Table of lattice parameter a and maximum zone-centre phonon frequency without LO shift for crystals of space group Pmm2 that contain nitrogen

The following lattice parameter a and maximum zone-centre phonon frequency without LO shift of 8 crystals of space group Pmm2 that contain nitrogen were calculated with MACE at the MACE-MPA-0 level.

```
crystal,a (Å),"max. phonon at Γ, no LO shift (cm⁻¹)"
TiMoN2,2.781,550.18
ZrHfNb2N4,3.101,636.99
GaSbAsN,3.415,385.67
YAlIn2N4,3.264,573.89
TaW3C2N2,2.893,487.53
AlIn5N6,3.481,650.35
V2W2CN3,2.778,582.00
TaVN2,2.789,498.90
```

Among these crystals, the largest lattice parameter a belongs to AlIn5N6 and the smallest lattice parameter a to V2W2CN3. Knowing the lattice parameter a of a crystal here says little about its maximum zone-centre phonon frequency without LO shift.